# Calculated work function and density of states near the Fermi level of films that contain copper

The table below lists the work function and density of states near the Fermi level of 12 films that contain copper. All values were calculated with rev-vdW-DF2 in VASP 6.6.1. A different method, PBEsol, had been used to relax the crystal structures before these calculations were made.

| crystal | crystal structure | film | work function (eV) | DOS within 0.2 eV of the Fermi level (states/eV per atom) |
|---|---|---|---|---|
| CuRh2(110) | – | 8 Å, Cu at the surface | 5.018 | 1.418 |
| Co2Cu(001) | P2/m | 12.1 Å | 5.165 | 1.109 |
| Co2CuAgSi4(010) | – | 11 Å, Ag at the surface | 3.934 | 0.457 |
| CuRuBC(010) | Amm2 | 5.3 Å | 5.226 | 0.762 |
| TiCuO2(11-20) | R-3m | 8.7 Å | 3.602 | 0.523 |
| ThCu2Ge2(100) | – | 8 Å, Cu at the surface | 4.262 | 0.512 |
| Co2CuAuSi4(010) | – | 11 Å, Au at the surface | 4.515 | 0.534 |
| LiCo2CuSi4(010) | – | 11 Å, Li at the surface | 2.750 | 0.409 |
| CoCuSi2(010) | – | 11 Å, Cu at the surface | 4.225 | 0.500 |
| Al2Cu(110) | antifluorite | 10.1 Å | 4.650 | 0.337 |
| Al2CoCu(110) | P4/mmm | 8.0 Å | 4.877 | 0.539 |
| Mn2CuSn(100) | Ama2 | 8.6 Å | 4.605 | 0.815 |

When the crystals are compared in pairs, the one with the higher density of states near the Fermi level usually also has the larger work function. The trend does not hold everywhere. Compared with Al2Cu(110), TiCuO2(11-20) has a higher density of states near the Fermi level (0.523 states/eV per atom against 0.337 states/eV per atom), but its work function is smaller (3.602 eV against 4.650 eV). The smallest work function in this set, 2.750 eV, belongs to LiCo2CuSi4(010), and the largest work function, 5.226 eV, belongs to CuRuBC(010).